Current results on effective electron mass and minimum direct gap for sheets that contain arsenic

In this round I calculated effective electron mass and minimum direct gap for 11 sheets that contain arsenic using GPAW with PBEsol, and I list the values here.

\begin{tabular}{lrr}
\hline
crystal & electron mass (mₑ) & minimum direct gap (eV) \\
\hline
As2Te2S & 0.09 & 0.75 \\
BiAs5Te7Se2 & 0.09 & 0.59 \\
BiAs3Te3Se3 & 0.09 & 0.81 \\
BiSbAs2Te3Se3 & 0.10 & 0.80 \\
Bi2SbAsTe3Se3 & 0.10 & 0.96 \\
As4Se5S & 0.10 & 1.08 \\
AgBiAs2Se6 & 0.11 & 0.69 \\
Sb2As2Te2SeS3 & 0.25 & 0.83 \\
Ta2BiAsS4O4 & 0.53 & 2.20 \\
AsCl3 & 0.65 & 3.17 \\
Sb2AsPO8 & 0.71 & 3.44 \\
\hline
\end{tabular}

On the whole, a larger minimum direct gap is mostly found in the crystals whose effective electron mass is larger. I note an exception in AgBiAs2Se6 compared with BiAs3Te3Se3: its effective electron mass is larger (0.11 mₑ versus 0.09 mₑ), while its minimum direct gap is smaller (0.69 eV versus 0.81 eV). I see a further case with Sb2As2Te2SeS3 and As4Se5S: Sb2As2Te2SeS3 has the larger effective electron mass (0.25 mₑ, compared with 0.10 mₑ for As4Se5S), but its minimum direct gap is smaller, at 0.83 eV against 1.08 eV. For the 7 entries that contain selenium, I get a mean minimum direct gap of 0.82 eV. The other crystals give a mean of 2.39 eV. Sb2AsPO8 comes out with the largest minimum direct gap in the table, 3.44 eV, while the smallest minimum direct gap, 0.59 eV, belongs to BiAs5Te7Se2.